Values: formation energy and density of 7 crystals of space group Pm-3m, obtained from r2SCAN calculations run in the unnamed code.

```json
[
  {"crystal": "Ca3MgO", "formation energy (eV/atom)": -1.2391, "density (g/cm³)": 2.19},
  {"crystal": "Ca3GeS", "formation energy (eV/atom)": -1.0955, "density (g/cm³)": 2.61},
  {"crystal": "Zn4Se3S", "formation energy (eV/atom)": -0.5529, "density (g/cm³)": 6.06},
  {"crystal": "La4Mg3InAg8", "formation energy (eV/atom)": -0.2905, "density (g/cm³)": 7.06},
  {"crystal": "CdPb3Se4", "formation energy (eV/atom)": -0.6319, "density (g/cm³)": 7.80},
  {"crystal": "Cd8Cu3Pt", "formation energy (eV/atom)": 0.0174, "density (g/cm³)": 8.70},
  {"crystal": "Ir4C", "formation energy (eV/atom)": 0.6927, "density (g/cm³)": 19.63}
]
```

The density mostly rises with the formation energy: a higher formation energy tends to come with a higher density. Zn4Se3S goes against this: its formation energy is higher than that of CdPb3Se4 (-0.5529 eV/atom against -0.6319 eV/atom), yet its density is lower (6.06 g/cm³ against 7.80 g/cm³). Of all entries, Ir4C has the highest density, at 19.63 g/cm³, while Ca3MgO has the lowest, at 2.19 g/cm³.